Crystals of space group I-42m that contain tellurium compared by lattice parameter a and effective electron mass

For 15 crystals of space group I-42m that contain tellurium, the lattice parameter a and effective electron mass were calculated with r2SCAN in VASP 6.6.1, and the results are collected below.

| crystal | a (Å) | electron mass (mₑ) |
|---|---|---|
| In4GeP2Te | 6.13 | 0.031 |
| CaCu2GeTe4 | 6.53 | 0.519 |
| Li2CdGeTe4 | 6.28 | 0.258 |
| CdAg2SiTe4 | 6.31 | 0.087 |
| Mg4Te3Se | 6.33 | 0.231 |
| TiCdCu2Te4 | 6.16 | 0.774 |
| Cd4Te3Se | 6.45 | 0.089 |
| ZnCdHg2Te4 | 6.46 | 0.033 |
| AlAgHg2Te4 | 6.47 | 0.051 |
| Mg2AlCuTe4 | 6.23 | 0.178 |
| ZnIn2Te4 | 6.24 | 0.126 |
| Ca2GaCuTe4 | 6.38 | 0.200 |
| Li2HgSiTe4 | 6.23 | 0.150 |
| AlCd2AgTe4 | 6.46 | 0.116 |
| Zn4Te3Se | 6.00 | 0.117 |

Among these crystals, Zn4Te3Se has the smallest lattice parameter a, 6.00 Å, and CaCu2GeTe4 the largest, 6.53 Å. For these crystals, there is no evident connection between the effective electron mass and the lattice parameter a.